## Table of Young's modulus and transverse speed of sound, crystals of two elements

For 10 crystals of two elements, the Young's modulus and transverse speed of sound were calculated with PBE+D3(BJ) in GPAW. The values are given below.

```
crystal,Young's modulus (GPa),transverse speed of sound (km/s)
AlAs (zinc blende),101.9,3.29
PtAs2 (Pa-3),224.9,2.91
AlSb (zinc blende),75.0,2.63
GaSb (zinc blende),76.1,2.34
CuH (wurtzite),96.7,2.25
SeS (C2),33.6,1.85
MgTe (zinc blende),31.4,1.73
KBr (rock salt),21.4,1.73
CdSe (P3_221),43.3,1.64
HgTe (zinc blende),34.0,1.27
```

The transverse speed of sound of AlAs, 3.29 km/s, is the highest transverse speed of sound in the table. At the other end stands HgTe with 1.27 km/s. The Young's modulus and the transverse speed of sound tend to increase together. Against the tendency, the transverse speed of sound of HgTe is lower than that of KBr (1.27 km/s against 1.73 km/s), although HgTe has the higher Young's modulus (34.0 GPa against 21.4 GPa).